Here we turn to 11 films that contain magnesium, whose electron affinity, ionisation energy and minimum direct gap were calculated with HSE06@PBE. All calculations were made in GPAW, and the table below sets out the results. A word on the structures: they were relaxed with LDA before the calculations reported here.

| crystal | crystal structure | film | electron affinity (eV) | ionisation energy (eV) | minimum direct gap (eV) |
|---|---|---|---|---|---|
| MgZnF4(100) | Cmmm | 12.9 Å | 3.8 | 10.88 | 7.222 |
| MgSiO3(10-11) | R-3 | 15.6 Å | 1.7 | 6.89 | 5.162 |
| MgO(110) | zinc blende | 6.4 Å | 2.4 | 6.92 | 4.793 |
| MgS(10-10) | P6_3mc | 3.4 Å | 2.3 | 6.90 | 4.689 |
| MgGeO3(11-20) | R-3 | 9.8 Å | 3.8 | 8.30 | 4.525 |
| MgCdS2(11-20) | P3m1 | 4.0 Å | 3.2 | 7.14 | 3.982 |
| MgZn2S3(010) | Cc | 17.2 Å | 2.9 | 6.84 | 3.908 |
| Mg2SeS(11-20) | R3m | 18.2 Å | 3.0 | 6.85 | 3.898 |
| MgCdO2(001) | – | 8 Å, Cd at the surface | 2.4 | 3.95 | 3.130 |
| MgZnO2(11-20) | R-3m | 5.9 Å | 3.4 | 6.21 | 2.846 |
| MgHgSe2(11-20) | P3m1 | 8.5 Å | 4.0 | 6.33 | 2.325 |

The largest minimum direct gap in the table belongs to MgZnF4(100) (7.222 eV), the smallest to MgHgSe2(11-20) (2.325 eV). The minimum direct gap tends to follow the ionisation energy. Crystals whose ionisation energy is higher mostly show a larger minimum direct gap, though not in every case. Compare MgGeO3(11-20) with MgSiO3(10-11). The ionisation energy is 8.30 eV for MgGeO3(11-20) and 6.89 eV for MgSiO3(10-11), so that of MgGeO3(11-20) is higher. Even so, the minimum direct gap of MgGeO3(11-20), 4.525 eV, is smaller than that of MgSiO3(10-11), 5.162 eV.